This table summarises the ionisation energy, minimum direct gap and electron affinity of 12 films that contain arsenic. Each value comes from a PBE0@PBE calculation run in GPAW. All structures were first relaxed with PBEsol and then used unchanged in the calculations.

```json
[
  {"crystal": "Al2InAsP2(11-20)", "crystal structure": "P3m1", "film": "4.0 Å", "ionisation energy (eV)": 6.49, "minimum direct gap (eV)": 3.559, "electron affinity (eV)": 3.1},
  {"crystal": "Al2GaAs2P(11-20)", "crystal structure": "P3m1", "film": "4.0 Å", "ionisation energy (eV)": 6.38, "minimum direct gap (eV)": 3.432, "electron affinity (eV)": 3.1},
  {"crystal": "Al3AsP2(010)", "crystal structure": "Imm2", "film": "11.8 Å", "ionisation energy (eV)": 6.31, "minimum direct gap (eV)": 2.968, "electron affinity (eV)": 4.0},
  {"crystal": "AlTlAsP(11-20)", "crystal structure": "P3m1", "film": "6.2 Å", "ionisation energy (eV)": 6.10, "minimum direct gap (eV)": 2.467, "electron affinity (eV)": 4.1},
  {"crystal": "Al2GaAs3(11-20)", "crystal structure": "P3m1", "film": "6.0 Å", "ionisation energy (eV)": 5.99, "minimum direct gap (eV)": 1.787, "electron affinity (eV)": 4.5},
  {"crystal": "AlInAsP(010)", "crystal structure": "Pm", "film": "10.2 Å", "ionisation energy (eV)": 5.97, "minimum direct gap (eV)": 2.565, "electron affinity (eV)": 3.9},
  {"crystal": "Al2GaIn3As3P3(010)", "crystal structure": "Cm", "film": "18.4 Å", "ionisation energy (eV)": 5.93, "minimum direct gap (eV)": 2.611, "electron affinity (eV)": 3.6},
  {"crystal": "GaIn2AsP2(100)", "crystal structure": "Imm2", "film": "8.2 Å", "ionisation energy (eV)": 5.84, "minimum direct gap (eV)": 2.560, "electron affinity (eV)": 3.3},
  {"crystal": "GaAs(10-10)", "crystal structure": "wurtzite", "film": "10.4 Å", "ionisation energy (eV)": 5.61, "minimum direct gap (eV)": 2.271, "electron affinity (eV)": 3.3},
  {"crystal": "InAs(110)", "crystal structure": "–", "film": "9 Å, As at the surface", "ionisation energy (eV)": 5.60, "minimum direct gap (eV)": 2.068, "electron affinity (eV)": 3.5},
  {"crystal": "Ga5SbAs4(100)", "crystal structure": "Imm2", "film": "8.1 Å", "ionisation energy (eV)": 5.54, "minimum direct gap (eV)": 2.149, "electron affinity (eV)": 3.4},
  {"crystal": "AlBAs2(11-20)", "crystal structure": "R3m", "film": "5.5 Å", "ionisation energy (eV)": 5.01, "minimum direct gap (eV)": 1.804, "electron affinity (eV)": 3.4}
]
```

- The ionisation energy and the minimum direct gap broadly move together: crystals with a higher ionisation energy mostly show a larger minimum direct gap.
- The tendency does not hold for Al2GaAs3(11-20) and GaAs(10-10). The ionisation energy is 5.99 eV for Al2GaAs3(11-20) and 5.61 eV for GaAs(10-10), while the minimum direct gap is 1.787 eV and 2.271 eV respectively, so the minimum direct gap of Al2GaAs3(11-20) is smaller.
- The minimum direct gap ranges from 1.787 eV for Al2GaAs3(11-20) to 3.559 eV for Al2InAsP2(11-20).